**The shear modulus and bulk modulus of crystals of the CsCl type**

This table covers 10 crystals of the CsCl type. Their shear modulus and bulk modulus were obtained from calculations with PBEsol in Quantum ESPRESSO 7.5.

```
crystal,shear modulus (GPa),bulk modulus (GPa)
TlAg,2.83,59.0
CsBr,9.54,15.9
RbBr,9.84,17.1
KBr,10.08,19.1
SrTl,17.83,30.5
YIn,23.26,64.1
CrFe,55.52,254.0
GaCo,75.70,204.2
BeRh,114.45,229.5
CrW,138.05,304.9
```

In most pairs of crystals, the one whose bulk modulus is higher also has the higher shear modulus. One departure from the trend concerns TlAg and RbBr. The bulk modulus is 59.0 GPa for TlAg and 17.1 GPa for RbBr, while the shear modulus is 2.83 GPa and 9.84 GPa respectively, so the shear modulus of TlAg is lower.